Calculated maximum zone-centre phonon frequency without LO shift and band gap for 9 crystals of four elements are given in the table. The calculations used PBEsol+U as implemented in the unnamed code.

```json
[
  {"crystal": "KLaSn2O6 (P4/mmm)", "max. phonon at Γ, no LO shift (cm⁻¹)": 732.3, "band gap (eV)": 1.495},
  {"crystal": "Mg3Zn2CdSe6 (P31m)", "max. phonon at Γ, no LO shift (cm⁻¹)": 289.5, "band gap (eV)": 1.552},
  {"crystal": "Mg3Zn2CdO6 (P31m)", "max. phonon at Γ, no LO shift (cm⁻¹)": 548.9, "band gap (eV)": 1.556},
  {"crystal": "BaCaHf2O6 (Fm-3m)", "max. phonon at Γ, no LO shift (cm⁻¹)": 852.8, "band gap (eV)": 3.614},
  {"crystal": "AlInCdO4 (R3m)", "max. phonon at Γ, no LO shift (cm⁻¹)": 667.4, "band gap (eV)": 1.038},
  {"crystal": "ZnAlInO4 (R3m)", "max. phonon at Γ, no LO shift (cm⁻¹)": 677.0, "band gap (eV)": 2.114},
  {"crystal": "MgAlInO4 (R3m)", "max. phonon at Γ, no LO shift (cm⁻¹)": 701.3, "band gap (eV)": 2.577},
  {"crystal": "KLaZr2O6 (P4/mmm)", "max. phonon at Γ, no LO shift (cm⁻¹)": 753.9, "band gap (eV)": 3.018},
  {"crystal": "ZrTiPb2O6 (Pmm2)", "max. phonon at Γ, no LO shift (cm⁻¹)": 709.4, "band gap (eV)": 2.325}
]
```

The maximum zone-centre phonon frequency without LO shift ranges from 289.5 cm⁻¹ for Mg3Zn2CdSe6 to 852.8 cm⁻¹ for BaCaHf2O6. On the whole, the band gap follows the maximum zone-centre phonon frequency without LO shift: where the maximum zone-centre phonon frequency without LO shift is higher, the band gap is usually larger too. This does not hold for KLaSn2O6 and ZnAlInO4. Although the maximum zone-centre phonon frequency without LO shift of KLaSn2O6 is higher (732.3 cm⁻¹ compared with 677.0 cm⁻¹), its band gap is smaller (1.495 eV compared with 2.114 eV).